### Volume per atom and density across crystals with the antifluorite structure that contain arsenic

What follows are the calculated volume per atom and density of 10 crystals with the antifluorite structure that contain arsenic. The method was PBE, and the program was VASP. The mean atomic mass is not a computed result. It follows directly from each formula.

| crystal | volume per atom (Å³) | density (g/cm³) | mean atomic mass (u) |
|---|---|---|---|
| Sb2As | 28.39 | 6.209 | 106.1 |
| Pb2As | 32.11 | 8.435 | 163.1 |
| Ge2As | 22.75 | 5.357 | 73.4 |
| Sn2As | 29.49 | 5.863 | 104.1 |
| Si2As | 19.32 | 3.756 | 43.7 |
| Nb2As | 19.08 | 7.564 | 86.9 |
| Y2As | 26.42 | 5.295 | 84.2 |
| Li2As | 18.55 | 2.650 | 29.6 |
| As2Se | 23.26 | 5.445 | 76.3 |
| Cd2As | 25.52 | 6.501 | 99.9 |

As a rule, the volume per atom is larger where the mean atomic mass is higher. Nb2As and Ge2As go against this tendency. Nb2As has the higher mean atomic mass, 86.9 u against 73.4 u. Yet its volume per atom is smaller, 19.08 Å³ against 22.75 Å³. Moving one element down its group yields the series Si2As 19.32 Å³, Ge2As 22.75 Å³, Sn2As 29.49 Å³, Pb2As 32.11 Å³. The volume per atom goes up every time.